### Results: density and formation energy of crystals that contain iodine

For 11 crystals that contain iodine, we calculated the density and formation energy with PBEsol+D3(BJ) in GPAW, and the results are collected below. No calculation is needed for the mean atomic mass, which is fixed by the chemical formula.

```
crystal   structure  density (g/cm³)  formation energy (eV/atom)  mean atomic mass (u)
Cu2PI          P3m1              5.8                      0.1115                  71.2
Cu3IO         Pm-3m              7.9                     -0.0782                  66.7
Ag3IO         Pm-3m              8.6                     -0.0943                  93.3
Hg2PI          P3m1              7.7                     -0.1226                 139.8
SrPbAsI        Pmm2              4.8                     -0.6532                 124.2
Mg2PI           R3m              3.0                     -0.6889                  51.6
LiICl2         R-3m              3.0                     -0.9616                  51.2
SrCaAsI        Pmm2              3.3                     -1.1801                  82.4
CsICl2         R-3m              4.3                     -1.4539                  82.7
CsBa2PI2      P-6m2              4.7                     -1.6124                 115.4
K4IBrCl2       P2/m              2.8                     -2.0084                  54.3
```

Of all the entries, Cu2PI comes out with the highest formation energy (0.1115 eV/atom) and K4IBrCl2 with the lowest formation energy (-2.0084 eV/atom). Crystals with a higher formation energy mostly show a higher density as well, with some exceptions. One exception is Mg2PI against CsBa2PI2: Mg2PI has the higher formation energy (-0.6889 eV/atom against -1.6124 eV/atom), yet its density is lower, at 3.0 g/cm³ compared with 4.7 g/cm³. Taking only the 3 crystals that contain chlorine, the mean formation energy is -1.4746 eV/atom. For the others it is -0.5398 eV/atom.